### Calculated mean nearest-neighbour distance, density of states near the Fermi level and work function for films with (110) faces

For 8 films with (110) faces the mean nearest-neighbour distance, density of states near the Fermi level and work function were computed with PBEsol, using Quantum ESPRESSO 7.5, and the results are listed below.

| crystal | crystal structure | film | mean nearest-neighbour distance (Å) | DOS within 0.2 eV of the Fermi level (states/eV per atom) | work function (eV) |
|---|---|---|---|---|---|
| PdPt(110) | P4/mmm | 5.8 Å | 2.6993 | 1.899 | 5.48 |
| NiCuSe2S2(110) | P2/m | 8.7 Å | 2.2659 | 0.584 | 4.97 |
| V2FeRu(110) | P4/mmm | 6.2 Å | 2.4333 | 1.071 | 4.76 |
| Mn2FeNi(110) | P4mm | 3.5 Å | 2.4080 | 0.892 | 4.51 |
| NiW(110) | P4/mmm | 11.3 Å | 2.5519 | 0.918 | 4.49 |
| Hf2NiRu(110) | P4/mmm | 8.9 Å | 2.5990 | 0.803 | 4.20 |
| LaNi2SiGe(110) | I4mm | 6.2 Å | 2.4132 | 0.648 | 3.80 |
| TiBe2Ni3(110) | – | 11 Å, Ti at the surface | 2.2419 | 0.710 | 3.52 |

The density of states near the Fermi level is highest for PdPt(110), with 1.899 states/eV per atom, and lowest for NiCuSe2S2(110), with 0.584 states/eV per atom. On the whole, the mean nearest-neighbour distance rises along with the density of states near the Fermi level: where the density of states near the Fermi level is higher, the mean nearest-neighbour distance is usually larger too. V2FeRu(110) and Hf2NiRu(110) are a case where the trend breaks. Although V2FeRu(110) has the higher density of states near the Fermi level, at 1.071 states/eV per atom versus 0.803 states/eV per atom, its mean nearest-neighbour distance is smaller, at 2.4333 Å versus 2.5990 Å.